The following table covers 8 crystals that contain tellurium. Their volume per atom and maximum zone-centre phonon frequency without LO shift are not measured values but results of PBEsol+D3(BJ) calculations that I carried out with VASP. Unlike the other columns, the mean atomic mass was not calculated but derived from the formula of each crystal.

| crystal | mean atomic mass (u) | volume per atom (Å³) | max. phonon at Γ, no LO shift (cm⁻¹) |
|---|---|---|---|
| In3AgP2Te2 (P-4m2) | 96 | 28.08 | 312 |
| K2Te (antifluorite) | 69 | 41.53 | 121 |
| Ca3TeC (Pm-3m) | 52 | 23.23 | 379 |
| TeO3 (R-3c) | 44 | 11.39 | 808 |
| Hg3PbTe4 (P-43m) | 165 | 36.23 | 129 |
| MgCdHgTe3 (P3m1) | 120 | 32.82 | 264 |
| Hg2TeSe (R3m) | 152 | 30.69 | 171 |
| In3AuP2Te2 (P-4m2) | 107 | 27.99 | 310 |

Where one crystal has a higher maximum zone-centre phonon frequency without LO shift than another, its volume per atom is in most cases smaller. Compared with In3AuP2Te2, In3AgP2Te2 has a higher maximum zone-centre phonon frequency without LO shift, 312 cm⁻¹ against 310 cm⁻¹. Its volume per atom, however, is larger: 28.08 Å³ for In3AgP2Te2 and 27.99 Å³ for In3AuP2Te2. Among these crystals, the volume per atom reaches its maximum of 41.53 Å³ for K2Te and its minimum of 11.39 Å³ for TeO3.